The table lists density, mean nearest-neighbour distance and density of states near the Fermi level for 9 crystals of three elements, calculated with PBE in VASP. Mean atomic mass: from the formula, not from the calculations.

| crystal | structure | density (g/cm³) | mean nearest-neighbour distance (Å) | DOS within 0.2 eV of the Fermi level (states/eV per atom) | mean atomic mass (u) |
|---|---|---|---|---|---|
| ScZn2Ru | Heusler | 7.38 | 2.72 | 1.089 | 69 |
| LaIn2Sn | P4/mmm | 7.31 | 3.35 | 0.537 | 122 |
| Si2Pb3C3 | Amm2 | 7.02 | 2.06 | 0.419 | 89 |
| In3P2N | Immm | 6.30 | 2.53 | 0.278 | 70 |
| SiSn3Pb | R3m | 5.70 | 2.76 | 0.166 | 118 |
| Nb2Si3C5 | R3m | 4.57 | 1.96 | 0.360 | 33 |
| GaCuS2 | P3m1 | 4.20 | 2.27 | 0.146 | 49 |
| LiMnO2 | R3m | 4.04 | 2.06 | 0.691 | 23 |
| CuSiP2 | I-42d | 3.52 | 2.28 | 0.561 | 38 |

Mean nearest-neighbour distance ranges from 1.96 Å for Nb2Si3C5 to 3.35 Å for LaIn2Sn. In most cases, the higher the mean atomic mass, the larger the mean nearest-neighbour distance. The tendency does not hold for Si2Pb3C3 and CuSiP2. Although the mean atomic mass of Si2Pb3C3 (89 u) is higher than that of CuSiP2 (38 u), its mean nearest-neighbour distance (2.06 Å) is smaller than that of CuSiP2 (2.28 Å).

PBE usually gives volumes slightly larger than measured, and so densities slightly too low.